### Crystals of space group Fm-3m that contain platinum: band gap, Young's modulus and Debye temperature

None of the values in this table are measured. The band gap, Young's modulus and Debye temperature of these 6 crystals of space group Fm-3m that contain platinum come from PBEsol calculations carried out in Quantum ESPRESSO 7.5.

```
crystal,band gap (eV),Young's modulus (GPa),elastic Debye temperature (K)
Rb2PtH6,3.9,19.48,175.7
Cs2PtH6,3.8,14.77,138.9
AlPt7,0.0,216.45,275.0
Na2PtH6,3.4,40.66,294.2
Cu6AuPt,0.0,190.21,339.1
K2PtH6,3.8,24.35,222.4
```

A higher Debye temperature usually goes with a higher Young's modulus in this table. This is a tendency, and it has exceptions. Na2PtH6 and AlPt7 run against this: Na2PtH6 has the higher Debye temperature (294.2 K against 275.0 K), yet its Young's modulus is lower (40.66 GPa against 216.45 GPa).

With PBEsol, calculated band gaps usually come out smaller than measured ones.